All values in the table come from vdW-DF calculations in SIESTA, and they cover the maximum atomic spin moment and maximum gap near the Fermi level of 11 point defects in crystals that contain oxygen. Relaxation of the structures was done earlier, with PBE.

| crystal | crystal structure | defect | max. spin moment of an atom (μB) | max. gap near the Fermi level (eV) |
|---|---|---|---|---|
| InFeO3 | R32 | Co-doped, cell of 40 atoms | 3.8 | 0.429 |
| Li2MgMn3O8 | R-3m | Li vacancy, cell of 27 atoms | 2.7 | 0.801 |
| AuAsO4 | C2/c | Au vacancy, cell of 35 atoms | 0.6 | 0.940 |
| ZnSnO3 | C2/m | Al-doped, cell of 30 atoms | 0.4 | 1.020 |
| TiWBi2O8 | C2 | 12.5% N | 0.8 | 1.039 |
| CaZrNb2O8 | C2 | Nb vacancy (site 1 of 2), cell of 23 atoms | 1.0 | 1.973 |
| CaLa2SnO6 | R-3 | Sb-doped, cell of 40 atoms | 0.2 | 2.372 |
| Ca4Al6O13 | I-43m | N-doped, cell of 46 atoms | 0.9 | 2.865 |
| SiO2 | P4_2/mnm | F interstitial, +1.2% biaxial strain in the (001) plane, cell of 25 atoms | 0.5 | 3.431 |
| LaYTa2O8 | P2 | Zr-doped, cell of 24 atoms | 0.2 | 3.940 |
| ZrHfSi2O8 | I-4 | Ga-doped, cell of 24 atoms | 0.1 | 4.239 |

Co-doped InFeO3 has the largest maximum atomic spin moment in the table, at 3.8 μB, and Ga-doped ZrHfSi2O8 the smallest, at 0.1 μB. There is a tendency for a larger maximum gap near the Fermi level to come with a smaller maximum atomic spin moment. Against this, N-doped Ca4Al6O13 has a larger maximum gap near the Fermi level than Al-doped ZnSnO3 (2.865 eV against 1.020 eV), while its maximum atomic spin moment is larger: 0.9 μB against 0.4 μB.